**Calculated band gap and effective electron mass of crystals that contain zinc**

For 14 crystals that contain zinc, the table gives the band gap and effective electron mass as calculated with PBE in VASP. We relax the crystal structures with PBEsol before these calculations. The mean atomic mass needs no calculation, since the formula fixes it.

```
crystal             band gap (eV)  electron mass (mₑ)  mean atomic mass (u)
MgZnGe2O6 (R3)                3.0                0.28                  33.1
MgZnGa4O8 (F-43m)             2.9                0.26                  35.5
MgZnGe2O6 (Cm)                0.4                0.23                  33.1
MgZnIn4O8 (F-43m)             1.7                0.22                  48.4
MgZnS2 (P3m1)                 2.5                0.21                  38.5
MgZn2CdO4 (Amm2)              0.8                0.19                  41.4
Zn6SeS5 (P3m1)                1.7                0.17                  52.6
Zn5Se2S3 (R3m)                1.6                0.15                  58.1
Zn2TeS (P-4m2)                1.0                0.13                  72.6
MgZnCd2O4 (Amm2)              0.5                0.12                  47.3
Zn2Cd3Se2S3 (R3m)             1.2                0.11                  72.2
MgZnCdTe3 (P6_3mc)            1.0                0.10                  97.5
Zn6Te5Se (C2)                 1.2                0.09                  92.4
MgZn2HgTe4 (I-42m)            1.0                0.09                 108.3
```

Most crystals that have a larger effective electron mass show a lower mean atomic mass. One departure is seen for MgZnIn4O8, whose effective electron mass of 0.22 mₑ is larger than the 0.19 mₑ of MgZn2CdO4, while its mean atomic mass of 48.4 u is higher than the 41.4 u of MgZn2CdO4. On average, the effective electron mass comes to 0.10 mₑ for the 4 crystals that contain tellurium and to 0.19 mₑ for the rest.